Crystals of space group P4/nmm that contain gallium compared by elastic constant C11 and Debye temperature

For 7 crystals of space group P4/nmm that contain gallium, the table gives elastic constant C11 and Debye temperature as calculated with PET-OMat-S in UPET.

```
crystal	C11 (GPa)	elastic Debye temperature (K)
Cr4AlGa	203	518.5
Cr4GaIn	222	430.5
YTiGa	101	297.9
YMnGa	99	276.5
MgCr4Ga	190	449.0
ZnCr4Ga	162	433.2
LaZn2GaAs	98	221.8
```

The elastic constant C11 is highest for Cr4GaIn (222 GPa) and lowest for LaZn2GaAs (98 GPa). In most cases, the Debye temperature is higher where the elastic constant C11 is higher.

Against the trend, the Debye temperature of Cr4GaIn (430.5 K) is lower than that of MgCr4Ga (449.0 K), even though the elastic constant C11 of Cr4GaIn is higher, 222 GPa against 190 GPa. On average, the elastic constant C11 is 194 GPa for the 4 crystals that contain chromium and 99 GPa for the others.